The density, elastic constant C12, volume per atom and longitudinal speed of sound of 7 crystals that contain zinc are shown below. They were computed with MACE at the MACE-MPA-0 level.

\begin{tabular}{lrrrr}
\hline
crystal & density (g/cm³) & C12 (GPa) & volume per atom (Å³) & longitudinal speed of sound (km/s) \\
\hline
Zn2GaPN4 (I-4) & 5.5 & 122.02 & 10.9 & 7.112 \\
La2ZnGaNi8 (P-6m2) & 8.1 & 89.69 & 15.0 & 4.819 \\
HfZn5Ni (P4/mmm) & 8.4 & 44.19 & 16.0 & 4.340 \\
ZnAg2SnS4 (I-42m) & 4.6 & 45.75 & 23.6 & 4.004 \\
ZnSnCl6 (R-3) & 3.3 & 4.65 & 25.2 & 3.315 \\
Zn2Cd2TeS3 (P3m1) & 4.8 & 33.81 & 25.3 & 3.770 \\
Zn3Te2S (I-4m2) & 5.0 & 21.24 & 26.6 & 3.889 \\
\hline
\end{tabular}

The table shows a tendency. The higher the longitudinal speed of sound, the higher the elastic constant C12, in most cases. HfZn5Ni and ZnAg2SnS4 are an exception. HfZn5Ni has the higher longitudinal speed of sound (4.340 km/s against 4.004 km/s). Yet its elastic constant C12 is lower, at 44.19 GPa against 45.75 GPa. The lowest elastic constant C12 is found for ZnSnCl6, with 4.65 GPa. The highest is found for Zn2GaPN4, with 122.02 GPa.